This exercise uses 7 crystals of space group P6_3/mmc. Their c-axis Drude plasma energy and linear thermal expansion coefficient at 300 K come from calculations with PBEsol in VASP.

| crystal | c-axis Drude plasma energy (eV) | linear thermal expansion at 300 K (×10⁻⁶/K) |
|---|---|---|
| Pt | 5.010 | 8.8 |
| ReB2 | 8.404 | 3.7 |
| Ca | 3.665 | 19.7 |
| La | 4.318 | 2.9 |
| Ag | 9.047 | 16.8 |
| Mg2Sn | 6.244 | 28.3 |
| Au | 8.554 | 14.7 |

Sort the crystals by c-axis Drude plasma energy. The linear thermal expansion coefficient at 300 K then rises and falls without a clear trend. Ag has the highest c-axis Drude plasma energy in the table, 9.047 eV. The lowest c-axis Drude plasma energy belongs to Ca, with 3.665 eV. Compare ReB2 with Au. The c-axis Drude plasma energy is almost equal, 8.404 eV and 8.554 eV. But the linear thermal expansion coefficient at 300 K is 3.7 ×10⁻⁶/K for ReB2 and 14.7 ×10⁻⁶/K for Au.